### Summary of density and mean nearest-neighbour distance for crystals of space group P-6m2

Below are 11 crystals of space group P-6m2. Their density and mean nearest-neighbour distance were calculated using SevenNet-l3i5 as implemented in SevenNet. The mean atomic mass follows from the formula alone and needs no calculation.

| crystal | mean atomic mass (u) | density (g/cm³) | mean nearest-neighbour distance (Å) |
|---|---|---|---|
| HfMoN2 | 76 | 11.3 | 2.24 |
| Co12Pd3Ir | 76 | 10.4 | 2.49 |
| ZrTaC2 | 74 | 9.7 | 2.32 |
| DyFeCo4 | 76 | 9.0 | 2.49 |
| BaPtSb | 151 | 8.3 | 2.99 |
| Ni2SbAs | 79 | 8.1 | 2.49 |
| Nb4PC2S | 57 | 6.8 | 2.32 |
| ZrTi2 | 62 | 5.3 | 2.82 |
| SiSn | 73 | 4.3 | 2.51 |
| Al4Ag | 43 | 4.3 | 2.82 |
| Mg14AlSb | 31 | 2.3 | 3.13 |

The mean nearest-neighbour distance generally runs against the density: where one is higher, the other is usually smaller. Compare BaPtSb and SiSn: 8.3 g/cm³ against 4.3 g/cm³ for the density, but 2.99 Å against 2.51 Å for the mean nearest-neighbour distance, so the mean nearest-neighbour distance of BaPtSb is larger despite its higher density. At the top end, Mg14AlSb reaches a mean nearest-neighbour distance of 3.13 Å, and at the bottom end HfMoN2 has 2.24 Å.